Each row of the table is one of 12 crystals of space group R3m. The columns give the Fermi velocity, minimum optical phonon frequency and density of states near the Fermi level. All entries were obtained with rVV10 in the unnamed code.

```
crystal   mean Fermi velocity (×10⁵ m/s)  min. optical phonon at Γ (cm⁻¹)  DOS within 0.2 eV of the Fermi level (states/eV per atom)
CdSnTeSe                            4.59                             46.1                                                        0.1
SiSnPbC                             7.62                             29.7                                                        0.4
HgSnTeSe                            6.86                             57.4                                                        0.4
HfSiSnC                             3.57                             23.1                                                        0.6
ZrSe2                               1.42                             70.3                                                        0.6
TiSe2                               1.48                             72.6                                                        0.7
TiS2                                1.23                            103.3                                                        0.7
TiTe2                               1.94                             64.0                                                        0.7
TaS2                                2.47                            215.2                                                        0.8
ReTeS                               2.65                            105.2                                                        0.9
ReSeS                               2.58                            155.9                                                        0.9
NbTe2                               2.35                             92.5                                                        1.0
```

In most pairs of crystals, the one with the higher minimum optical phonon frequency also has the higher density of states near the Fermi level. TaS2 and NbTe2 go against this tendency. TaS2 has the higher minimum optical phonon frequency, 215.2 cm⁻¹ against 92.5 cm⁻¹. Yet its density of states near the Fermi level is lower, 0.8 states/eV per atom against 1.0 states/eV per atom. No crystal in the table exceeds the minimum optical phonon frequency of TaS2, which is 215.2 cm⁻¹. None falls below that of HfSiSnC, which is 23.1 cm⁻¹. The mean minimum optical phonon frequency is 144.9 cm⁻¹ for the 4 crystals that contain sulfur. For the rest it is 57.0 cm⁻¹. In the series TiS2 103.3 cm⁻¹, TiSe2 72.6 cm⁻¹, TiTe2 64.0 cm⁻¹, one element moves down its group. The minimum optical phonon frequency falls at each step.